Calculated values of density and mean nearest-neighbour distance for 17 crystals that contain indium are collected in the table. The calculations used MACE-MPA-0+D3(BJ) in MACE 0.3.16. Only the formula is needed for the mean atomic mass, so this column is not a calculated result.

| crystal | structure | density (g/cm³) | mean atomic mass (u) | mean nearest-neighbour distance (Å) |
|---|---|---|---|---|
| InBiSe3 | R3m | 6.98 | 112.1 | 2.7979 |
| InN | zinc blende | 6.75 | 64.4 | 2.1753 |
| Y2InN3 | C2/c | 6.69 | 55.8 | 2.3845 |
| GaInN2 | Cm | 6.58 | 53.1 | 2.0027 |
| Ga5InN6 | R3 | 6.31 | 45.6 | 1.9611 |
| InGaZnO4 | R3m | 6.21 | 44.8 | 1.9996 |
| Ti2InAgO6 | I-42m | 6.15 | 41.4 | 2.0427 |
| YSc2InN4 | I-4m2 | 5.85 | 43.7 | 2.2422 |
| ScIn2Cu3O6 | C2/m | 5.67 | 46.8 | 1.9275 |
| Ga3In3Sb4As2 | Cm | 5.58 | 99.2 | 2.6055 |
| Ga2In2Sb3As | Cm | 5.57 | 101.2 | 2.6067 |
| ScInO3 | R3c | 5.57 | 41.6 | 2.0823 |
| InSe | R-3m | 5.30 | 96.9 | 2.6605 |
| In3SbP2 | Cc | 5.17 | 88.0 | 2.5914 |
| Zn2Al3InO8 | Cm | 5.08 | 32.5 | 1.9165 |
| Ga3InB4O12 | R32 | 4.83 | 28.0 | 1.5101 |
| LiInSe2 | R3m | 4.53 | 69.9 | 2.5026 |

The mean nearest-neighbour distance is largest for InBiSe3 (2.7979 Å) and smallest for Ga3InB4O12 (1.5101 Å). A tendency is clear: where the mean nearest-neighbour distance is larger, the mean atomic mass is mostly higher too. Compare Ti2InAgO6 with ScIn2Cu3O6: Ti2InAgO6 has the larger mean nearest-neighbour distance, 2.0427 Å against 1.9275 Å, and still its mean atomic mass (41.4 u) is lower than that of ScIn2Cu3O6 (46.8 u).